## Calculated band gaps for crystals of two elements

This table holds calculated values of the band gaps for 16 crystals of two elements. The calculations were done in VASP at the rMGGAC level. The crystal structures were not relaxed with the same method. That step had already been done with r2SCAN+D3(BJ). The mean atomic mass is simply worked out from the formula, so it is not a result of the calculations.

```
crystal    structure  band gap (eV)  mean atomic mass (u)
BeS        NiAs type            2.2                 20.54
BeS            P-3m1            4.5                 20.54
BeS         wurtzite            4.4                 20.54
BeS      zinc blende            4.0                 20.54
MoO2             R3m            0.7                 42.65
Ga2S5           C2/m            1.9                 42.82
As2S3           Pnma            1.7                 49.20
WO2              R3m            1.2                 71.95
MgTe            R-3m            2.9                 75.95
Ga2Se5          C2/m            1.9                 76.33
As2Se3          Pnma            1.3                 77.35
ZnTe            R-3m            1.8                 96.49
GaTe            C2/m            2.1                 98.66
GaTe     zinc blende            0.0                 98.66
GaTe       NiAs type            0.0                 98.66
As2Te3          Pnma            0.5                106.53
```

There is a general tendency for the band gap to be smaller in crystals whose mean atomic mass is higher. An exception appears with GaTe (C2/m) and MoO2. The band gap of GaTe (C2/m) is larger (2.1 eV, against 0.7 eV for MoO2), even though GaTe (C2/m) has the higher mean atomic mass (98.66 u, against 42.65 u).